## Calculated mean nearest-neighbour distance and minimum direct gap of crystals of three elements

Table contents: mean nearest-neighbour distance and minimum direct gap of 6 crystals of three elements, from PBE+D3(BJ) calculations performed with SIESTA.

```
crystal,mean nearest-neighbour distance (Å),minimum direct gap (eV)
Lu2SO2 (P-3m1),2.332,3.327
AlBAs2 (Pmn2_1),2.179,0.583
Ga8As3P5 (Pm),2.389,1.050
CsHgF3 (cubic perovskite),2.484,2.966
CdZnS2 (R3m),2.398,1.500
BaIF (P4/nmm),3.000,4.180
```

BaIF has the largest minimum direct gap in the table (4.180 eV), and AlBAs2 has the smallest minimum direct gap (0.583 eV). A larger minimum direct gap is mostly accompanied by a larger mean nearest-neighbour distance. Lu2SO2 deviates from this trend: its minimum direct gap (3.327 eV) exceeds that of CdZnS2 (1.500 eV), yet its mean nearest-neighbour distance (2.332 Å) is smaller than that of CdZnS2 (2.398 Å).